Computed change in volume per atom, distance to the site's neighbours and maximum atomic spin moment for point defects in crystals that contain oxygen

Using VASP, LAK calculations were carried out for 9 point defects in crystals that contain oxygen. The table holds their calculated change in volume per atom, distance to the site's neighbours and maximum atomic spin moment.

| crystal | crystal structure | defect | change in volume (%) | mean distance to neighbours (Å) | max. spin moment of an atom (μB) |
|---|---|---|---|---|---|
| SiO2 | P3_221 | 16.7% Ga | 3.622 | 1.8352 | 0.206 |
| LuBO3 | R-3c | 25% Zn | 4.282 | 1.8449 | 0.280 |
| Mg2SiO4 | spinel | 25% Ga | 3.353 | 1.8694 | 0.154 |
| Sr3Ti2O7 | I4/mmm | 3.57% N | 0.419 | 2.0477 | 0.559 |
| KLaTi2O6 | P4/mmm | 16.7% N | 1.932 | 2.0612 | 0.577 |
| LiTaO3 | R3c | 12.5% Hf | 0.986 | 2.0735 | 0.153 |
| BaHf2PbO6 | Pmm2 | 16.7% N | 2.919 | 2.2364 | 0.590 |
| Sc2O3 | R-3c | 25% Sn | 4.237 | 2.2691 | 0.349 |
| Ta2O5 | Cmmm | 20% P | 16.927 | 2.4488 | 0.388 |

Ta2O5 with 20% P had the largest change in volume per atom, at 16.927 %, and Sr3Ti2O7 with 3.57% N the smallest, at 0.419 %. In this set, the distance to the site's neighbours did not follow the change in volume per atom in any clear way. For LuBO3 with 25% Zn the change in volume per atom was 4.282 % and the distance to the site's neighbours 1.8449 Å. For Sc2O3 with 25% Sn the change in volume per atom was close, at 4.237 %, but the distance to the site's neighbours was 2.2691 Å.